Below are calculated lattice parameters a for 7 crystals with the rock-salt structure. The method throughout is PBE+D4, and the code is the unnamed code. Keep in mind that the mean atomic mass is fixed by the formula and is not an output of the calculations.

```json
[
  {"crystal": "CoO", "mean atomic mass (u)": 37.47, "a (Å)": 4.22},
  {"crystal": "MgO", "mean atomic mass (u)": 20.15, "a (Å)": 4.23},
  {"crystal": "TiC", "mean atomic mass (u)": 29.94, "a (Å)": 4.31},
  {"crystal": "ZrC", "mean atomic mass (u)": 51.62, "a (Å)": 4.69},
  {"crystal": "MnSe", "mean atomic mass (u)": 66.95, "a (Å)": 5.30},
  {"crystal": "LaS", "mean atomic mass (u)": 85.48, "a (Å)": 5.82},
  {"crystal": "CsH", "mean atomic mass (u)": 66.96, "a (Å)": 6.26}
]
```

The largest lattice parameter a belongs to CsH, with 6.26 Å, and the smallest lattice parameter a to CoO, with 4.22 Å. There is a rough trend in the table: a higher mean atomic mass mostly comes with a larger lattice parameter a. Take CoO (mean atomic mass 37.47 u, lattice parameter a 4.22 Å) and MgO (mean atomic mass 20.15 u, lattice parameter a 4.23 Å). The first has the higher mean atomic mass, but its lattice parameter a is smaller, which goes against the trend.